### Formation energy, mean nearest-neighbour distance and minimum direct gap of crystals that contain niobium

The table lists the formation energy, mean nearest-neighbour distance and minimum direct gap of 10 crystals that contain niobium, calculated with r2SCAN in VASP.

```
crystal        structure  formation energy (eV/atom)  mean nearest-neighbour distance (Å)  minimum direct gap (eV)
Sr2NbAlO6         P4/mmm                      -3.287                                 2.08                     1.44
TaNbO5            P2_1/m                      -3.019                                 1.88                     3.33
Sr4Nb2O9           P-3m1                      -3.171                                 2.12                     3.53
NbCuS3              C2/m                      -0.689                                 2.22                     0.47
Li7NbO6               R3                      -2.387                                 1.91                     4.50
Li3NbO4             Pnma                      -2.667                                 1.89                     5.90
NbInPt      half-Heusler                      -0.563                                 2.70                     0.71
ScNbSiGeO8         I-4m2                      -2.863                                 1.75                     3.76
NbAlO4          P2_12_12                      -3.070                                 1.92                     3.03
NbAlSn2O6           Amm2                      -2.314                                 1.94                     1.84
```

No crystal in the table exceeds the mean nearest-neighbour distance of NbInPt (2.70 Å), and none falls below that of ScNbSiGeO8 (1.75 Å). A larger minimum direct gap is, for most entries, accompanied by a smaller mean nearest-neighbour distance. This does not apply to every pair. Sr4Nb2O9 has a larger minimum direct gap than NbAlO4 (3.53 eV and 3.03 eV) and nevertheless a larger mean nearest-neighbour distance (2.12 Å and 1.92 Å). Li7NbO6 and TaNbO5 form another such case. With 4.50 eV, Li7NbO6 has a larger minimum direct gap than TaNbO5 with 3.33 eV, but its mean nearest-neighbour distance is larger, at 1.91 Å against 1.88 Å.